All volume per atom and heat capacity at 300 K values for the 17 crystals of space group F-43m below were calculated in UPET at the PET-OMAD-S level.

| crystal | volume per atom (Å³) | isobaric heat capacity at 300 K (J/(K·mol of atoms)) |
|---|---|---|
| Be5Pt | 8.7 | 17.4 |
| Li2AlRh | 13.1 | 21.4 |
| Li2AlPt | 13.4 | 21.6 |
| Li2GaPt | 13.4 | 22.3 |
| Li2GaPd | 13.6 | 22.5 |
| Li2InRh | 15.1 | 22.6 |
| Li2PtSb | 15.5 | 23.0 |
| LiMgRhSn | 15.9 | 23.1 |
| Li2AgGe | 14.7 | 23.2 |
| TiAlCuIr | 13.7 | 23.6 |
| LiMgPdSn | 16.6 | 23.6 |
| TiTaRuW | 15.3 | 23.6 |
| HfTeS | 26.6 | 23.8 |
| TaNbRuW | 15.9 | 23.9 |
| LiZnPtSn | 15.5 | 24.0 |
| TaNbW2 | 16.5 | 24.0 |
| MgAgPdSn | 17.4 | 25.3 |

Of all the crystals in the table, HfTeS shows the largest volume per atom (26.6 Å³) and Be5Pt the smallest (8.7 Å³). In general, a larger volume per atom goes along with a higher heat capacity at 300 K in this set.

LiMgPdSn and LiZnPtSn go against this: LiMgPdSn has the larger volume per atom of the two (16.6 Å³ against 15.5 Å³), yet its heat capacity at 300 K is lower (23.6 J/(K·mol of atoms) against 24.0 J/(K·mol of atoms)). Li2PtSb and TiAlCuIr likewise depart from the tendency, since Li2PtSb has the larger volume per atom (15.5 Å³ versus 13.7 Å³) while its heat capacity at 300 K of 23.0 J/(K·mol of atoms) is lower than the 23.6 J/(K·mol of atoms) found for TiAlCuIr.